**Films with (110) faces: net spin moment per atom, work function, mean nearest-neighbour distance and density of states near the Fermi level**

Here we give the net spin moment per atom, work function, mean nearest-neighbour distance and density of states near the Fermi level of 7 films with (110) faces. The values come from PBEsol calculations in SIESTA.

```json
[
  {"crystal": "Ni2Pt(110)", "crystal structure": "–", "film": "7 Å, Pt at the surface", "net moment per atom (μB)": 0.59, "work function (eV)": 5.2, "mean nearest-neighbour distance (Å)": 2.444, "DOS within 0.2 eV of the Fermi level (states/eV per atom)": 1.72},
  {"crystal": "Mn2CoAu(110)", "crystal structure": "P4/mmm", "film": "6.3 Å", "net moment per atom (μB)": 2.30, "work function (eV)": 4.5, "mean nearest-neighbour distance (Å)": 2.510, "DOS within 0.2 eV of the Fermi level (states/eV per atom)": 0.69},
  {"crystal": "Fe3Ni2(110)", "crystal structure": "I4/mmm", "film": "5.3 Å", "net moment per atom (μB)": 1.94, "work function (eV)": 4.3, "mean nearest-neighbour distance (Å)": 2.430, "DOS within 0.2 eV of the Fermi level (states/eV per atom)": 1.01},
  {"crystal": "HfFeCo2(110)", "crystal structure": "–", "film": "9 Å, Fe at the surface", "net moment per atom (μB)": 1.21, "work function (eV)": 4.3, "mean nearest-neighbour distance (Å)": 2.442, "DOS within 0.2 eV of the Fermi level (states/eV per atom)": 0.89},
  {"crystal": "AlCoCu(110)", "crystal structure": "half-Heusler", "film": "7.7 Å", "net moment per atom (μB)": 0.48, "work function (eV)": 4.2, "mean nearest-neighbour distance (Å)": 2.355, "DOS within 0.2 eV of the Fermi level (states/eV per atom)": 0.85},
  {"crystal": "Mn2CoO3(110)", "crystal structure": "–", "film": "9 Å, Co at the surface", "net moment per atom (μB)": 1.86, "work function (eV)": 4.1, "mean nearest-neighbour distance (Å)": 2.028, "DOS within 0.2 eV of the Fermi level (states/eV per atom)": 0.69},
  {"crystal": "FeNi2(110)", "crystal structure": "–", "film": "7 Å, Fe at the surface", "net moment per atom (μB)": 1.41, "work function (eV)": 3.7, "mean nearest-neighbour distance (Å)": 2.390, "DOS within 0.2 eV of the Fermi level (states/eV per atom)": 1.39}
]
```

As a rule, the work function is larger where the mean nearest-neighbour distance is larger. The rule does not always hold. Compare Mn2CoAu(110) and Ni2Pt(110): mean nearest-neighbour distance 2.510 Å and 2.444 Å, work function 4.5 eV and 5.2 eV. Here the crystal with the larger mean nearest-neighbour distance has the smaller work function, against the trend. Of all crystals here, Mn2CoAu(110) has the largest mean nearest-neighbour distance. Its value is 2.510 Å. The smallest mean nearest-neighbour distance belongs to Mn2CoO3(110), with 2.028 Å.